# Table of band gaps for crystals that contain oxygen

Here we collect calculated band gaps for 10 crystals that contain oxygen. The calculations used PBEsol and were run in GPAW 26.7.0. No calculation was needed for the mean atomic mass, since it follows from the formula.

| crystal | structure | band gap (eV) | mean atomic mass (u) |
|---|---|---|---|
| ZrTiPb2O6 | I4/m | 2.04 | 65 |
| VO2 | I4_1/amd | 0.00 | 28 |
| Ti3VO6 | R3 | 0.00 | 29 |
| MgCdW2O8 | P2 | 3.09 | 53 |
| NbSn2BiO6 | Pmm2 | 1.59 | 64 |
| Zr2TaRuO8 | Imm2 | 0.00 | 49 |
| MgZn2O3 | I4/mmm | 1.52 | 34 |
| MoTeO6 | P4/mmm | 0.00 | 40 |
| Hf2SiPbO8 | P3m1 | 1.29 | 60 |
| CuPO2 | P4mm | 0.00 | 32 |

The band gap and the mean atomic mass tend to go together in this table: a larger band gap usually comes with a higher mean atomic mass. Compare MgCdW2O8 with NbSn2BiO6. Although MgCdW2O8 has the larger band gap (3.09 eV versus 1.59 eV), its mean atomic mass of 53 u is lower than the 64 u of NbSn2BiO6. Calculations of this kind do not tell us whether all of these crystals can actually be made, and some of them exist only on paper.